# Table of mean nearest-neighbour distance, electron affinity, band gap and ionisation energy for films that contain chlorine

Calculations with LDA, carried out in GPAW, yielded the mean nearest-neighbour distance, electron affinity, band gap and ionisation energy of the 9 films that contain chlorine shown in the table.

| crystal | crystal structure | film | mean nearest-neighbour distance (Å) | electron affinity (eV) | band gap (eV) | ionisation energy (eV) |
|---|---|---|---|---|---|---|
| Li2LuCl5(100) | I4/m | 12.1 Å | 2.3398 | 4.246 | 3.20 | 7.4 |
| LiCl(110) | rock salt | 9.0 Å | 2.4028 | 1.792 | 4.92 | 6.7 |
| KAuCl4(100) | I4/mcm | 3.5 Å | 2.4097 | 5.244 | 1.84 | 7.1 |
| Cs2GeCl6(111) | – | 11 Å, Cs at the surface | 2.5551 | 4.617 | 2.08 | 6.7 |
| Cs2SnCl6(111) | Fm-3m | 17.3 Å | 2.6696 | 4.452 | 2.48 | 6.9 |
| Cs2TeCl6(111) | Fm-3m | 11.6 Å | 2.7409 | 3.687 | 2.43 | 6.1 |
| CsICl2(11-20) | R-3m | 12.0 Å | 2.7641 | 3.898 | 2.02 | 5.9 |
| RbKCl2(110) | P4/mmm | 12.5 Å | 3.0650 | 1.437 | 4.83 | 6.3 |
| CsCl(110) | CsCl type | 14.0 Å | 3.4109 | 1.115 | 4.56 | 5.7 |

The highest ionisation energy in the table is found for Li2LuCl5(100) (7.4 eV), the lowest for CsCl(110) (5.7 eV). A general tendency is observed for the ionisation energy to fall as the mean nearest-neighbour distance rises. One departure is seen for Cs2SnCl6(111), whose mean nearest-neighbour distance of 2.6696 Å is larger than the 2.4028 Å of LiCl(110), while its ionisation energy of 6.9 eV is higher than the 6.7 eV of LiCl(110). Averaged over the 5 crystals that contain caesium, the ionisation energy is 6.3 eV, compared with 6.9 eV for the rest of the table.